Each of the 17 crystals of three elements in the table was calculated with r2SCAN using GPAW, and the columns give their effective hole mass, band gap and formation energy.

| crystal | structure | hole mass (mₑ) | band gap (eV) | formation energy (eV/atom) |
|---|---|---|---|---|
| ZrHf3O8 | Immm | 1.9 | 4.3 | -3.744 |
| CsSnF3 | R3c | 1.3 | 4.1 | -2.668 |
| Nb2MoO8 | Cmm2 | 2.3 | 1.6 | -2.599 |
| Si3CO8 | P3 | 1.7 | 6.4 | -2.351 |
| YScN2 | P4/nmm | 0.4 | 0.5 | -2.026 |
| ZnGe2O3 | C2/m | 1.2 | 2.3 | -1.221 |
| Pb4IBr7 | Cm | 1.0 | 2.8 | -1.138 |
| Zr2As2S | P-3m1 | 0.5 | 0.7 | -1.058 |
| Zn4SeS3 | Pm | 0.5 | 2.4 | -0.960 |
| NaTlS2 | R-3m | 0.8 | 1.1 | -0.721 |
| AlCuTe2 | Pmn2_1 | 0.4 | 0.5 | -0.371 |
| KPH2 | P2_1/m | 0.8 | 2.5 | -0.352 |
| InTl3S4 | I422 | 0.5 | 0.4 | -0.297 |
| Na3SiH7 | P4/mbm | 2.9 | 2.9 | -0.162 |
| ZnSnN2 | Pna2_1 | 0.2 | 0.6 | -0.097 |
| Si14GeSn | Cm | 0.2 | 0.5 | 0.044 |
| Si5GeSn2 | Cmm2 | 0.2 | 0.4 | 0.110 |

Crystals with a larger band gap tend to have a larger effective hole mass as well, although the trend is not without exceptions. The trend does not hold for ZnSnN2 and InTl3S4. With 0.6 eV, ZnSnN2 has the larger band gap (against 0.4 eV for InTl3S4), but its effective hole mass is smaller: 0.2 mₑ against 0.5 mₑ. If we separate the 4 crystals that contain oxygen from the others, their mean effective hole mass is 1.8 mₑ against 0.7 mₑ.